## Crystals of three elements: effective hole mass, Debye temperature, mean nearest-neighbour distance and bulk modulus

The table below gives the effective hole mass, Debye temperature, mean nearest-neighbour distance and bulk modulus of 7 crystals of three elements, calculated with HISS in the unnamed code.

\begin{tabular}{lrrrrr}
\hline
crystal & structure & hole mass (mₑ) & elastic Debye temperature (K) & mean nearest-neighbour distance (Å) & bulk modulus (GPa) \\
\hline
LiGaSe2 & I-42d & 0.5 & 260.30 & 2.4343 & 42 \\
ZnCd3Te4 & P3m1 & 0.3 & 180.80 & 2.7583 & 44 \\
HfCdN2 & P3m1 & 0.4 & 388.43 & 2.1692 & 194 \\
B4AsP3 & Cm & 0.3 & 989.98 & 1.9591 & 175 \\
Be4CdTe5 & I-4m2 & 0.3 & 293.29 & 2.4848 & 58 \\
CaGeO3 & cubic perovskite & 0.9 & 797.99 & 2.0088 & 224 \\
CsBaBr3 & Pnma & 1.6 & 118.46 & 3.2964 & 14 \\
\hline
\end{tabular}

The Debye temperature runs from 118.46 K for CsBaBr3 up to 989.98 K for B4AsP3. In most cases, going to a crystal with a higher Debye temperature brings a smaller mean nearest-neighbour distance. The tendency does not hold everywhere. Take Be4CdTe5 and LiGaSe2: Be4CdTe5 has the higher Debye temperature, 293.29 K against 260.30 K, but its mean nearest-neighbour distance of 2.4848 Å is larger than the 2.4343 Å of LiGaSe2.